**Results for crystals of space group Imm2 that contain selenium: band gap and formation energy**

Calculations with PBE in GPAW were made for 10 crystals of space group Imm2 that contain selenium, and the band gap and formation energy obtained from them are listed below.

| crystal | band gap (eV) | formation energy (eV/atom) |
|---|---|---|
| Mg3CdHgSe5 | 1.16 | −0.923 |
| HfPtSe2S2 | 0.38 | −0.828 |
| ZnCd2TeSe2 | 0.42 | −0.570 |
| SnPb4SeS4 | 0.18 | −0.519 |
| SnPb2Te2Se | 0.66 | −0.404 |
| Cd4Hg4TeSe4S3 | 0.00 | −0.401 |
| Cd2SnTe2Se | 0.00 | −0.334 |
| MnCrSe2 | 0.00 | −0.311 |
| Ge2SnTe2Se | 0.00 | −0.177 |
| InSbTe2Se | 0.00 | −0.108 |

The band gap and the formation energy largely ran against each other: a larger band gap usually came with a lower formation energy. This did not hold for SnPb2Te2Se and HfPtSe2S2. The band gap of SnPb2Te2Se was larger (0.66 eV against 0.38 eV), while its formation energy was higher (−0.404 eV/atom against −0.828 eV/atom).